**Data on point defects in crystals that contain germanium: distance to the site's neighbours and change in volume per atom**

The table below lists the distance to the site's neighbours and change in volume per atom of 14 point defects in crystals that contain germanium, all calculated with AM05 in VASP.

\begin{tabular}{lrrrr}
\hline
crystal & crystal structure & defect & mean distance to neighbours (Å) & change in volume (\%) \\
\hline
Co2SiGe & P2\_1 & 25\% Sb & 2.6946 & 5.6 \\
Si2Ge3C & P3m1 & Sb-doped, cell of 24 atoms & 2.5533 & 3.0 \\
Mg2Ge & antifluorite & Ca-doped, cell of 24 atoms & 2.8306 & 2.5 \\
SiGe2 & C2/m & Sb-doped, cell of 24 atoms & 2.6255 & 2.4 \\
Si4Ge7Sn & P3m1 & Sb-doped, cell of 36 atoms & 2.6634 & 2.3 \\
Si2GeSn & P-4m2 & 12.5\% Mg, +2\% biaxial strain in the (001) plane & 2.5985 & 0.7 \\
Si3Ge3Sn2 & P3m1 & 8.33\% Al, −1.5\% biaxial strain in the (0001) plane & 2.4879 & 0.5 \\
Si3Ge & R3m & 8.33\% Ga, +1\% biaxial strain in the (0001) plane & 2.3888 & 0.3 \\
SiGe3 & P-6m2 & As-doped, cell of 32 atoms & 2.4829 & 0.3 \\
Li2GePbS4 & I-42m & Al-doped, cell of 32 atoms & 2.2474 & 0.2 \\
LiPd2Ge & Heusler & 12.5\% Al & 2.5928 & -0.2 \\
Ge3Sn & P3m1 & 11.1\% P & 2.5250 & -1.4 \\
SiGe2Pb & P-4m2 & 12.5\% Ga & 2.4598 & -2.2 \\
Ge & diamond & 6.25\% N & 2.1813 & -6.1 \\
\hline
\end{tabular}

At one end of the range stands Ca-doped Mg2Ge, whose distance to the site's neighbours of 2.8306 Å is the largest in the table, and at the other end Ge with 6.25% N, with 2.1813 Å. There is a general tendency for the change in volume per atom to be larger in crystals whose distance to the site's neighbours is larger. The tendency does not hold for every pair. Ge3Sn with 11.1% P has the larger distance to the site's neighbours (2.5250 Å against 2.3888 Å for Si3Ge with 8.33% Ga), yet its change in volume per atom of −1.4 % is smaller than that of Si3Ge with 8.33% Ga, at 0.3 %.